# Results for crystals of space group P4/mmm that contain molybdenum: elastic constant C33 and mean nearest-neighbour distance

We calculate the elastic constant C33 and mean nearest-neighbour distance of 10 crystals of space group P4/mmm that contain molybdenum with PET-OMat-S, using UPET, and collect the results in the table below.

| crystal | C33 (GPa) | mean nearest-neighbour distance (Å) |
|---|---|---|
| CrMoN2 | 495.0 | 2.0936 |
| K2IrMoO6 | 366.8 | 2.1137 |
| WMoN2 | 595.1 | 2.1766 |
| TaMoC2 | 630.1 | 2.2124 |
| CoNiMo2 | 415.5 | 2.5550 |
| Nb2VMoSi8 | 349.1 | 2.6078 |
| Al2RhMo | 249.0 | 2.6627 |
| NbRu6Mo | 371.9 | 2.7144 |
| TiAl5WMo | 213.9 | 2.7225 |
| AlIrMo2 | 261.9 | 2.7622 |

TaMoC2 has the highest elastic constant C33 in the table (630.1 GPa), and TiAl5WMo has the lowest elastic constant C33 (213.9 GPa). Crystals with a higher elastic constant C33 mostly have a smaller mean nearest-neighbour distance. TaMoC2 departs from this tendency. Its elastic constant C33 is higher than that of CrMoN2 (630.1 GPa against 495.0 GPa), but its mean nearest-neighbour distance is larger (2.2124 Å against 2.0936 Å). CoNiMo2 and K2IrMoO6 contradict the tendency too. The elastic constant C33 is 415.5 GPa for CoNiMo2 and 366.8 GPa for K2IrMoO6, so CoNiMo2 has the higher elastic constant C33, yet the mean nearest-neighbour distance of CoNiMo2, at 2.5550 Å, is larger than the value of 2.1137 Å for K2IrMoO6. Grouping the 3 crystals that contain aluminium gives a mean elastic constant C33 of 241.6 GPa. Outside this group the mean is 460.5 GPa. Close values of the elastic constant C33 (366.8 GPa for K2IrMoO6, 371.9 GPa for NbRu6Mo) do not bring close values of the mean nearest-neighbour distance, which are 2.1137 Å and 2.7144 Å. These calculations do not show whether all of these crystals can be made, and some of them exist only on paper.